The table below lists the formation energy, mean nearest-neighbour distance and density of 14 crystals of three elements, calculated with PBEsol in the unnamed plane-wave code.

| crystal | structure | formation energy (eV/atom) | mean nearest-neighbour distance (Å) | density (g/cm³) |
|---|---|---|---|---|
| Hf4CoIr7 | C2/m | −0.6384 | 2.653 | 18.38 |
| Th8Cd3Cu | P422 | −0.0402 | 3.035 | 11.42 |
| InNi2Ag | F-43m | 0.0923 | 2.646 | 9.90 |
| Hg2TeS | Pmmn | −0.0588 | 2.751 | 9.81 |
| ZrWO4 | Pc | −2.5708 | 2.033 | 8.62 |
| TaNb2P3 | P2/m | −0.6420 | 2.466 | 7.99 |
| NbPdSi2 | Pmma | −0.5165 | 2.526 | 7.21 |
| Ag5PBr2 | R-3m | −0.0296 | 2.634 | 7.02 |
| PbSO3 | P2_1/m | −1.3576 | 1.751 | 6.58 |
| Ge3Sn4C | P-43m | 0.3544 | 2.413 | 5.86 |
| VGe2Sn | Pmm2 | 0.4811 | 2.560 | 5.84 |
| ScGaN2 | P4/mmm | −1.0213 | 2.179 | 5.68 |
| Ga3As2P | Cmc2_1 | −0.3356 | 2.385 | 4.97 |
| Al3GaO6 | R3 | −2.8009 | 1.873 | 4.63 |

Of all entries, Hf4CoIr7 has the highest density (18.38 g/cm³), while Al3GaO6 has the lowest (4.63 g/cm³). The mean nearest-neighbour distance and the density broadly follow each other in this table: where one is larger, the other is mostly higher. Compare VGe2Sn and ZrWO4: VGe2Sn has a larger mean nearest-neighbour distance, 2.560 Å against 2.033 Å, and still its density of 5.84 g/cm³ is lower than the 8.62 g/cm³ of ZrWO4. The mean nearest-neighbour distance barely separates Hf4CoIr7 and Ag5PBr2, at 2.653 Å and 2.634 Å. The density does: 18.38 g/cm³ against 7.02 g/cm³.